### Computed surface energy, density of states near the Fermi level and mean nearest-neighbour distance for a set of films with (111) faces

The table below summarises the surface energy, density of states near the Fermi level and mean nearest-neighbour distance of 13 films with (111) faces. All values were obtained from r2SCAN calculations performed in the unnamed plane-wave code.

```
crystal,crystal structure,film,surface energy (J/m²),DOS within 0.2 eV of the Fermi level (states/eV per atom),mean nearest-neighbour distance (Å)
W(111),bcc,5.5 Å,3.84,0.68,2.5366
V(111),bcc,16.2 Å,2.97,1.60,2.4614
TiPt3(111),Cu3Au type,6.8 Å,1.99,0.65,2.7019
GdPt3(111),Cu3Au type,11.8 Å,1.64,0.81,2.8717
Pd(111),fcc,6.8 Å,1.54,2.24,2.7642
NbCd3(111),Cu3Au type,7.3 Å,1.47,1.18,2.9715
InPt3(111),Cu3Au type,6.9 Å,1.44,0.83,2.7896
NiSi2(111),fluorite,12.4 Å,1.11,0.27,2.3059
Al(111),fcc,11.7 Å,0.97,0.47,2.8244
Th3Na(111),Cu3Au type,5.7 Å,0.82,1.54,3.3643
ThTl3(111),Cu3Au type,5.5 Å,0.81,0.99,3.1173
La3In(111),Cu3Au type,8.8 Å,0.80,1.21,3.4090
Sn(111),fcc,11.2 Å,0.28,0.52,3.2733
```

The highest surface energy in the table belongs to W(111) (3.84 J/m²), and the lowest to Sn(111) (0.28 J/m²). A larger mean nearest-neighbour distance is, for the most part, accompanied by a lower surface energy. GdPt3(111) and NiSi2(111) run counter to this tendency. The mean nearest-neighbour distance of GdPt3(111) (2.8717 Å) exceeds that of NiSi2(111) (2.3059 Å), whereas the surface energy of GdPt3(111) (1.64 J/m²) is higher than that of NiSi2(111) (1.11 J/m²).